## Computed shear modulus, volume per atom, formation energy and density of states near the Fermi level for crystals that contain tin

All values of shear modulus, volume per atom, formation energy and density of states near the Fermi level in the table refer to 13 crystals that contain tin and were computed with CP2K 2026.2 at the LDA level. Compared with measurement, LDA usually gives slightly smaller volumes and thus slightly too high densities.

```
crystal      structure  shear modulus (GPa)  volume per atom (Å³)  formation energy (eV/atom)  DOS within 0.2 eV of the Fermi level (states/eV per atom)
Ge3Sn            P-4m2                   43                  24.5                      0.0491                                                        0.0
TiSnSe4          P-3m1                   22                  22.5                     −0.7057                                                        0.2
SiSnPb            C2/m                   15                  26.1                      0.2731                                                        0.4
MoSnTe4           P2/m                   23                  27.8                     −0.0521                                                        0.6
Cd2Sn2TeSe3     P4/mmm                   31                  24.9                     −0.3568                                                        0.2
CdSnTeSe            Pm                   21                  26.3                     −0.3165                                                        0.2
SnC          rock salt                  109                  13.0                      1.4406                                                        0.4
Ca6SnBiN2        Fm-3m                   47                  22.1                     −1.1243                                                        0.4
GeSn6C              Pm                   26                  26.5                      0.4346                                                        0.2
TiSnSe4           P2/m                   19                  22.7                     −0.6819                                                        0.3
Sn2NClF4          Pmmm                   31                  19.6                     −1.2547                                                        0.6
SiSnC             C2/m                   75                  16.4                      0.5165                                                        0.1
Ni2Sn         P6_3/mmc                   43                  13.0                     −0.0888                                                        0.6
```

A lower shear modulus is mostly found in crystals whose volume per atom is larger. This trend does not hold for every pair, however. Of GeSn6C and TiSnSe4 (P2/m), GeSn6C has the larger volume per atom (26.5 Å³ against 22.7 Å³), yet its shear modulus (26 GPa) is higher than that of TiSnSe4 (P2/m) (19 GPa). For the 3 crystals that contain carbon, the mean shear modulus amounts to 70 GPa, whereas the other crystals have a mean of 30 GPa.